Below are 9 crystals of space group I4mm. The columns give their minimum direct gaps. These values come from PBE calculations in SIESTA. Before these calculations, the structures had been relaxed with PBEsol. Mean atomic mass is taken from the formula. It is not part of the computed results.

```
crystal     minimum direct gap (eV)  mean atomic mass (u)
TiWO5                          0.65                    45
Sr3NbGaO7                      1.01                    45
HfSnPb2O6                      2.71                    81
Sc3Al3InN7                     0.35                    31
LaLuMgO4                       3.07                    57
TiSnPb2O6                      2.60                    68
ZrSnPb2O6                      2.66                    72
ZrTiPb2O6                      2.59                    65
W3MoO12                        0.28                    52
```

The largest minimum direct gap belongs to LaLuMgO4, with 3.07 eV. The smallest belongs to W3MoO12, with 0.28 eV. Crystals with a higher mean atomic mass mostly have a larger minimum direct gap as well. This is a tendency, not a strict rule. An exception: TiSnPb2O6 has a mean atomic mass of 68 u, above the 57 u of LaLuMgO4. Its minimum direct gap, 2.60 eV, is smaller than the 3.07 eV of LaLuMgO4. Consider the 4 crystals that contain lead. On average their minimum direct gap is 2.64 eV. The other crystals average 1.07 eV. Only one element differs along TiSnPb2O6 2.60 eV, ZrSnPb2O6 2.66 eV, HfSnPb2O6 2.71 eV. It moves down the periodic table within its group. The minimum direct gap goes up each time. Calculations of this kind do not show whether all of these crystals can be made. Some exist only on paper.